# Table: maximum gap near the Fermi level and maximum shift of a host atom of point defects in crystals that contain sulfur

For 9 point defects in crystals that contain sulfur, we calculated the maximum gap near the Fermi level and maximum shift of a host atom with PBE+D3(BJ), using CP2K 2026.2. The results are collected in the following table.

\begin{tabular}{lrrrr}
\hline
crystal & crystal structure & defect & max. gap near the Fermi level (eV) & max. shift of a host atom (Å) \\
\hline
Al2S3 & R-3c & F interstitial, cell of 31 atoms & 2.1 & 0.574 \\
Bi2SO2 & P-3m1 & Bi vacancy, cell of 29 atoms & 1.8 & 0.371 \\
SbSI & Pnma & I-on-S antisite, cell of 24 atoms & 1.3 & 0.407 \\
Zn3Se2S & P6\_3mc & Zn vacancy (next to 4 Se), cell of 35 atoms & 1.2 & 0.227 \\
As4Se3S3 & – & As-on-S antisite (site 2 of 3), sheet, cell of 30 atoms & 0.8 & 0.104 \\
Sb4Se3S3 & Pm & Se vacancy (site 2 of 6), cell of 39 atoms & 0.7 & 0.321 \\
SnSeS & P3m1 & S-on-Sn antisite, +0.8\% biaxial strain in the (0001) plane, cell of 27 atoms & 0.7 & 0.167 \\
Sn4Se3S5 & Cm & S-on-Se antisite (site 2 of 2), cell of 24 atoms & 0.5 & 0.026 \\
Sb2S3 & R-3m & S vacancy (3-fold site), −0.5\% biaxial strain in the (0001) plane, cell of 34 atoms & 0.4 & 0.139 \\
\hline
\end{tabular}

Crystals with a larger maximum gap near the Fermi level mostly have a larger maximum shift of a host atom as well. An exception: the As-on-S antisite in As4Se3S3 has a maximum gap near the Fermi level of 0.8 eV and the Se vacancy in Sb4Se3S3 one of 0.7 eV, so the maximum gap near the Fermi level of the As-on-S antisite in As4Se3S3 is larger. Even so, the maximum shift of a host atom of the As-on-S antisite in As4Se3S3 (0.104 Å) is smaller than that of the Se vacancy in Sb4Se3S3 (0.321 Å).